# Formation energy and elastic constant C12 across crystals of space group P4mm that contain silicon

We run PET-OMat-S calculations in UPET 0.3.1 on 9 crystals of space group P4mm that contain silicon and collect their formation energy and elastic constant C12 in the table below.

| crystal | formation energy (eV/atom) | C12 (GPa) |
|---|---|---|
| Co3PtSi4 | -0.43 | 207.53 |
| Ni2Pt2Si3Ge | -0.39 | 139.19 |
| Co2Pd2RuSi5 | -0.35 | 135.97 |
| CdCoIrSi | -0.28 | 99.04 |
| SrTi2Si2 | -0.18 | 15.89 |
| CaAl2Si2 | -0.14 | 28.42 |
| Na2Al2SiSb | -0.14 | 20.72 |
| CaGa2Si2 | -0.05 | 39.78 |
| CaIn2Si2 | 0.06 | 30.60 |

The elastic constant C12 runs from 15.89 GPa for SrTi2Si2 up to 207.53 GPa for Co3PtSi4. Elastic constant C12 and formation energy tend to pull in opposite directions here: a higher elastic constant C12 usually comes with a lower formation energy.

Not every pair follows it. CaGa2Si2 has an elastic constant C12 of 39.78 GPa and SrTi2Si2 one of 15.89 GPa, but the formation energy of CaGa2Si2 is -0.05 eV/atom, which is higher than the -0.18 eV/atom of SrTi2Si2. Now look at CaIn2Si2 and Na2Al2SiSb, which give another exception. The elastic constant C12 of CaIn2Si2 is higher (30.60 GPa versus 20.72 GPa), but its formation energy comes out higher than that of Na2Al2SiSb (0.06 eV/atom versus -0.14 eV/atom). We change a single element down the group, and the elastic constant C12 follows no single direction: CaAl2Si2 28.42 GPa, CaGa2Si2 39.78 GPa, CaIn2Si2 30.60 GPa. The 3 crystals that contain cobalt have a mean elastic constant C12 of 147.51 GPa, and the others have one of 45.77 GPa.